Crystals that contain indium: mean nearest-neighbour distance, Young's modulus, transverse speed of sound and minimum direct gap

Calculated values of mean nearest-neighbour distance, Young's modulus, transverse speed of sound and minimum direct gap are given for 17 crystals that contain indium. All calculations were carried out in the unnamed plane-wave code at the PBEsol level.

\begin{tabular}{lrrrrr}
\hline
crystal & structure & mean nearest-neighbour distance (Å) & Young's modulus (GPa) & transverse speed of sound (km/s) & minimum direct gap (eV) \\
\hline
CaIn2Te4 & I-4 & 2.843 & 16.23 & 1.07 & 1.349 \\
NaInS2 & Pna2\_1 & 2.526 & 26.36 & 1.75 & 2.073 \\
In4SeS3 & Pm & 2.542 & 49.77 & 1.90 & 1.344 \\
KMg2InS4 & I-42m & 2.529 & 31.82 & 2.06 & 2.290 \\
InCu2BSe4 & I-4 & 2.227 & 83.28 & 2.32 & 0.569 \\
AlIn4As2P3 & R3m & 2.511 & 81.41 & 2.57 & 0.348 \\
ScAl2InO6 & Cm & 1.920 & 116.67 & 2.95 & 3.244 \\
Ga3In2AsN4 & P1 & 2.049 & 165.69 & 3.16 & 0.216 \\
YAl2InN4 & P-42m & 1.997 & 147.20 & 3.35 & 1.848 \\
ScAlIn2O6 & P-6m2 & 2.001 & 189.40 & 3.58 & 2.449 \\
Ga3InN4 & P3m1 & 1.963 & 220.83 & 3.67 & 0.683 \\
MgAlInO4 & R3m & 1.944 & 176.81 & 3.70 & 2.792 \\
AlGa3In2N6 & P31m & 1.950 & 219.27 & 3.74 & 1.227 \\
InAlN2 & P-4m2 & 1.975 & 203.15 & 3.77 & 1.112 \\
Sc2InN3 & P4/mmm & 2.234 & 325.88 & 4.76 & 0.281 \\
YSc4InN6 & Pm & 2.233 & 330.32 & 5.00 & 0.464 \\
Al2InN3 & P-3m1 & 2.096 & 377.31 & 5.06 & 2.916 \\
\hline
\end{tabular}

At the upper end of the range of transverse speed of sound lies Al2InN3 with 5.06 km/s. At the lower end lies CaIn2Te4 with 1.07 km/s. A tendency is seen for the Young's modulus to be higher where the transverse speed of sound is higher.

Against this tendency, the Young's modulus of InAlN2 (203.15 GPa) is lower than that of Ga3InN4 (220.83 GPa), even though the transverse speed of sound of InAlN2 (3.77 km/s) is higher than that of Ga3InN4 (3.67 km/s). Averaged over the 8 crystals that contain nitrogen, the transverse speed of sound is 4.06 km/s. For the other crystals the average is 2.43 km/s.